**Defect formation energy and density of states near the Fermi level for a set of point defects in crystals that contain silicon**

The following table gathers calculated defect formation energy and density of states near the Fermi level for 14 point defects in crystals that contain silicon. The calculations were performed in VASP 6.6.1 at the r2SCAN level.

| crystal | crystal structure | defect | defect formation energy (eV) | DOS within 0.4 eV of the Fermi level (states/eV per atom) |
|---|---|---|---|---|
| LaRhSi3 | I4mm | Rh vacancy, cell of 24 atoms | 3.715 | 0.34 |
| NbSi2 | P6_422 | Nb-on-Si antisite, cell of 27 atoms | 3.652 | 0.33 |
| Si2GeSnC2 | I-4m2 | Sn vacancy, cell of 29 atoms | 3.205 | 0.21 |
| TaWSi4 | C2/m | Si vacancy (next to 5 Si, 3 Ta and 2 W), cell of 35 atoms | 2.848 | 0.30 |
| Ni3PtSi4 | Pm | C interstitial, cell of 33 atoms | 2.804 | 0.29 |
| CoNi3SiGe3 | Pm | Si-on-Ni antisite (next to 2 Co, 4 Ge, 2 Ni and 2 Si), cell of 32 atoms | 2.309 | 0.35 |
| Y2AlSi2 | Immm | Al vacancy, cell of 34 atoms | 2.026 | 0.46 |
| Th2SiGe | Pmc2_1 | Ge interstitial, cell of 33 atoms | 1.991 | 0.59 |
| Ba5Si3 | P4/ncc | Si vacancy (next to 9 Ba), cell of 31 atoms | 1.753 | 0.56 |
| TiMo2SiC4 | P3m1 | C vacancy (site 6 of 8), cell of 47 atoms | 0.626 | 0.45 |
| SiGeSn2 | P3m1 | Sn-on-Ge antisite (next to 1 Ge and 3 Sn), cell of 32 atoms | 0.276 | 0.11 |
| ZrHfMo2Si2 | Pmc2_1 | Hf-on-Zr antisite, cell of 24 atoms | 0.071 | 0.42 |
| Si3C | P3m1 | C interstitial, cell of 37 atoms | 0.054 | 0.16 |
| Si4C | C2/m | C-on-Si antisite (site 2 of 4), cell of 30 atoms | -1.161 | 0.06 |

At 0.59 states/eV per atom, the density of states near the Fermi level of the Ge interstitial in Th2SiGe is the highest in the table, whereas that of the C-on-Si antisite in Si4C, at 0.06 states/eV per atom, is the lowest. Knowing the defect formation energy of a crystal in this set would tell one little about its density of states near the Fermi level. The 4 crystals that contain carbon have a mean density of states near the Fermi level of 0.22 states/eV per atom, the remainder one of 0.38 states/eV per atom. In what follows the defects carry no charge, and the pure elements serve as the reference for atoms added or removed.